**Calculated mean nearest-neighbour distance, static permittivity and band gap for crystals that contain lithium**

We calculated mean nearest-neighbour distance, static permittivity and band gap for 6 crystals that contain lithium. All values come from RPBE+D3 calculations carried out in VASP.

```
crystal     structure  mean nearest-neighbour distance (Å)  static relative permittivity  band gap (eV)
Li2Se    antifluorite                                2.562                             8            3.1
LiCl        NiAs type                                2.583                            18            6.4
LiCl        rock salt                                2.578                            21            6.5
Li2Te    antifluorite                                2.790                             8            2.6
LiBr        NiAs type                                2.759                            17            5.0
LiI         NiAs type                                3.005                            18            4.4
```

There is a general tendency for a larger band gap to go with a higher static permittivity. A departure from this pattern is seen for LiBr and LiI. Their band gaps are 5.0 eV and 4.4 eV, so LiBr has the larger band gap, but the static permittivities are 17 and 18, so the static permittivity of LiBr is lower. The series LiCl (NiAs type) 18, LiBr 17, LiI 18 differs in a single element, taken from successive rows of one group, and its static permittivity goes up at some steps and down at others.